**Table of volume per atom and density for crystals of space group P-43m**

The table below lists the volume per atom and density of 10 crystals of space group P-43m, calculated with CHGNet 0.3.0 in the chgnet package. The mean atomic mass in the table is not a result of the calculations. It follows directly from the chemical formula.

\begin{tabular}{lrrr}
\hline
crystal & volume per atom (Å³) & density (g/cm³) & mean atomic mass (u) \\
\hline
GaIn3Bi4 & 38.464 & 6.7 & 156.3 \\
GaIn3Sb4 & 34.931 & 5.4 & 112.7 \\
In4SbAs3 & 31.159 & 5.4 & 100.7 \\
GaIn3As4 & 28.050 & 5.3 & 89.2 \\
In4AsN3 & 18.987 & 6.3 & 72.0 \\
GaIn3P4 & 24.505 & 4.6 & 67.3 \\
Hf3SnO8 & 11.265 & 9.6 & 65.2 \\
ZnCu3S4 & 18.302 & 4.4 & 48.0 \\
Al3GaP4 & 20.936 & 2.7 & 34.3 \\
Si3GeC4 & 10.847 & 3.9 & 25.6 \\
\hline
\end{tabular}

Crystals with a larger volume per atom tend to have a higher mean atomic mass as well. Al3GaP4 and Hf3SnO8 go against this tendency. The volume per atom is 20.936 Å³ for Al3GaP4 and 11.265 Å³ for Hf3SnO8, so it is larger for Al3GaP4, but the mean atomic mass of Al3GaP4 is lower: 34.3 u compared with 65.2 u. Look at the series GaIn3P4 24.505 Å³, GaIn3As4 28.050 Å³, GaIn3Sb4 34.931 Å³, GaIn3Bi4 38.464 Å³. One element goes down its group from left to right, and the volume per atom increases every time. With 38.464 Å³, the volume per atom of GaIn3Bi4 is the largest in this table. The volume per atom of Si3GeC4, 10.847 Å³, is the smallest.